The table below lists the band gap, density and lattice parameter a of 7 crystals of space group P312 that contain oxygen. All values were calculated with PBE in Quantum ESPRESSO.

```
crystal	band gap (eV)	density (g/cm³)	a (Å)
ScInCu2O4	1.17	5.4	5.709
ScGaCu2O4	1.47	5.2	5.423
LuTiTeO6	0.00	6.5	5.263
AlGaIn2O4	0.00	6.4	5.171
HgSbAsO6	0.49	7.1	5.159
LuTiSeO6	0.00	6.2	5.081
LuTiSO6	0.00	5.9	4.938
```

In most cases, a crystal whose band gap is larger also has a lattice parameter a that is larger. The trend does not hold for HgSbAsO6 and LuTiTeO6. Although the band gap of HgSbAsO6 is larger (0.49 eV compared with 0.00 eV), its lattice parameter a of 5.159 Å is smaller than the 5.263 Å of LuTiTeO6. The series LuTiSO6 4.938 Å, LuTiSeO6 5.081 Å, LuTiTeO6 5.263 Å is instructive. Only one element changes, moving down a group of the periodic table, and the lattice parameter a rises at every step. Of the crystals in the table, 3 contain titanium. Their mean lattice parameter a is 5.094 Å, whereas the remaining crystals have a mean of 5.365 Å.

Because PBE usually gives slightly larger volumes than are measured, the densities it gives are slightly too low.